## Crystals of four elements: net spin moment per atom and volume per atom

Below are r2SCAN results for 6 crystals of four elements. The calculations were run in the unnamed plane-wave code and give the net spin moment per atom and volume per atom of each crystal.

```
crystal     structure  net moment per atom (μB)  volume per atom (Å³)
AlInCu2O5    P6_3/mmc                      0.22                11.224
Hf2NbVO8          I-4                      0.17                10.727
InCoAgSe3          Cm                      0.50                25.709
Ba2SrFe3O9      P-3m1                      0.80                11.903
TaGaCu4O8       I-4m2                      0.29                11.431
GdY3Ti4O12         Pm                      0.55                11.573
```

Of all crystals listed, InCoAgSe3 has the largest volume per atom (25.709 Å³). Hf2NbVO8 has the smallest volume per atom (10.727 Å³). In this table, net spin moment per atom and volume per atom mostly rise together. A few crystals may depart from this. Compare Ba2SrFe3O9 with InCoAgSe3. The net spin moment per atom is 0.80 μB for Ba2SrFe3O9 and 0.50 μB for InCoAgSe3. The volume per atom, however, is 11.903 Å³ for Ba2SrFe3O9 and 25.709 Å³ for InCoAgSe3, so that of Ba2SrFe3O9 is smaller. Some of these crystals exist only on paper. Calculations of this kind do not show whether all of them can be made.